## Computed elastic constant C13, volume per atom and band gap across crystals of space group R3

The calculations used PBEsol in the unnamed code and cover 9 crystals of space group R3. For each, the table gives the elastic constant C13, volume per atom and band gap.

```
crystal    C13 (GPa)  volume per atom (Å³)  band gap (eV)
Cd6Se5S           39                 27.52          0.608
GaInO3            76                 11.57          1.623
Cu2GeSnO6        135                 10.31          0.000
WMoN2            252                  9.86          0.000
Hg6Se5S           37                 28.24          0.000
Ni3SO6            93                  9.01          0.322
Ga7As3P4          37                 21.14          1.198
Zn6Se5S           39                 21.81          1.387
ScAl3O6          115                  9.23          5.175
```

The 3 crystals that contain selenium have a mean elastic constant C13 of 38 GPa, compared with 118 GPa for the others. A larger volume per atom generally goes with a lower elastic constant C13, although not in every case.

A departure from this pattern appears for Cd6Se5S and Ga7As3P4. The volume per atom is larger for Cd6Se5S (27.52 Å³) than for Ga7As3P4 (21.14 Å³), yet the elastic constant C13 is higher for Cd6Se5S (39 GPa) than for Ga7As3P4 (37 GPa). Another counterexample is Cu2GeSnO6. Although its volume per atom (10.31 Å³) is larger than that of Ni3SO6 (9.01 Å³), its elastic constant C13 (135 GPa) is higher than that of Ni3SO6 (93 GPa).